Table contents: density of states near the Fermi level and surface energy of 9 films with (010) faces that contain selenium, from PBEsol calculations performed with Quantum ESPRESSO.

```
crystal         crystal structure    film  DOS within 0.2 eV of the Fermi level (states/eV per atom)  surface energy (J/m²)
Ti9Se2(010)                  Pbam  15.3 Å                                                       1.29                  1.590
Pt2Se3S(010)                   Cm   7.4 Å                                                       0.61                  1.205
Pd7Se2(010)                P2_1/c   5.3 Å                                                       0.90                  1.187
Pt3TeSe4S(010)                 Cm   7.6 Å                                                       0.51                  1.041
V2CoSe4(010)                 C2/m   5.0 Å                                                       0.58                  0.690
Pt2Te3Se(010)                  Cm   4.0 Å                                                       0.66                  0.662
PdSe2(010)                   Pa-3   9.4 Å                                                       0.41                  0.353
Cu2GeSe2S(010)               Imm2  11.5 Å                                                       0.19                  0.311
CuSe2(010)                   Pnnm  15.3 Å                                                       0.53                  0.275
```

The density of states near the Fermi level of Ti9Se2(010), 1.29 states/eV per atom, is the maximum of the set. The minimum, 0.19 states/eV per atom, belongs to Cu2GeSe2S(010). A higher surface energy is mostly accompanied by a higher density of states near the Fermi level. For Pt3TeSe4S(010) and Pt2Te3Se(010) the trend does not hold: Pt3TeSe4S(010) has the higher surface energy (1.041 J/m², 0.662 J/m² for Pt2Te3Se(010)), and its density of states near the Fermi level of 0.51 states/eV per atom is lower than the 0.66 states/eV per atom of Pt2Te3Se(010). The tendency is also broken by PdSe2(010) relative to CuSe2(010): surface energy of 0.353 J/m² against 0.275 J/m², but density of states near the Fermi level of 0.41 states/eV per atom against 0.53 states/eV per atom, so the density of states near the Fermi level of PdSe2(010) is lower despite its higher surface energy. Averaged over the 3 crystals that contain sulfur, the density of states near the Fermi level is 0.44 states/eV per atom. The other crystals average 0.73 states/eV per atom.